For each of 10 crystals of space group I-42m that contain sulfur, the workflow calculated the lattice parameter a and formation energy with PET-OMat-S+D3(BJ), using UPET. The results are collected in the following table.

| crystal | a (Å) | formation energy (eV/atom) |
|---|---|---|
| Cd4TeSeS2 | 6.100 | -0.55 |
| CdAu2SnS4 | 5.788 | -0.26 |
| CdAg2SnS4 | 5.714 | -0.40 |
| ScCd2CuS4 | 5.632 | -0.93 |
| CdCu2SnS4 | 5.547 | -0.48 |
| Cu2ZnSnS4 | 5.382 | -0.53 |
| ScZn2CuS4 | 5.363 | -1.02 |
| LiGa2AgS4 | 5.250 | -0.84 |
| GeSn3S8 | 5.228 | -0.43 |
| Ge3SnS8 | 5.031 | -0.41 |

No clear connection between the formation energy and the lattice parameter a can be seen in these results. Of the crystals in the table, Cd4TeSeS2 has the largest lattice parameter a, at 6.100 Å, and Ge3SnS8 the smallest lattice parameter a, at 5.031 Å.